Table of distance to the site's neighbours, change in volume per atom and density of states near the Fermi level for point defects in crystals that contain copper

We computed the distance to the site's neighbours, change in volume per atom and density of states near the Fermi level of 6 point defects in crystals that contain copper at the BEEF-vdW level in VASP 6.6.1, and the table gathers the values.

```
crystal,crystal structure,defect,mean distance to neighbours (Å),change in volume (%),DOS within 0.4 eV of the Fermi level (states/eV per atom)
Al3Cu2,P-3m1,"In-doped, cell of 30 atoms",2.647,2.3,0.3
SrCuSb,P6_3/mmc,25% Lu,3.096,-5.8,0.3
Cu3SbS4,I-42m,"Bi-doped, cell of 32 atoms",2.640,1.1,0.5
TiAlCu2,Heusler,"Zn-doped, cell of 32 atoms",2.629,-0.2,0.5
V3Cu2,I4/mmm,"Ni-doped, cell of 25 atoms",2.719,-0.5,0.9
CuPt7,Fm-3m,"Ni-doped, cell of 32 atoms",2.752,-1.0,1.3
```

Of all the entries, SrCuSb with 25% Lu reaches the largest distance to the site's neighbours (3.096 Å), while Zn-doped TiAlCu2 has the smallest distance to the site's neighbours (2.629 Å). The distance to the site's neighbours and the change in volume per atom largely run against each other here: a larger distance to the site's neighbours usually comes with a smaller change in volume per atom. The trend does not hold for In-doped Al3Cu2 and Zn-doped TiAlCu2. Although the distance to the site's neighbours of In-doped Al3Cu2 is larger (2.647 Å versus 2.629 Å), its change in volume per atom (2.3 %) is larger than that of Zn-doped TiAlCu2 (-0.2 %).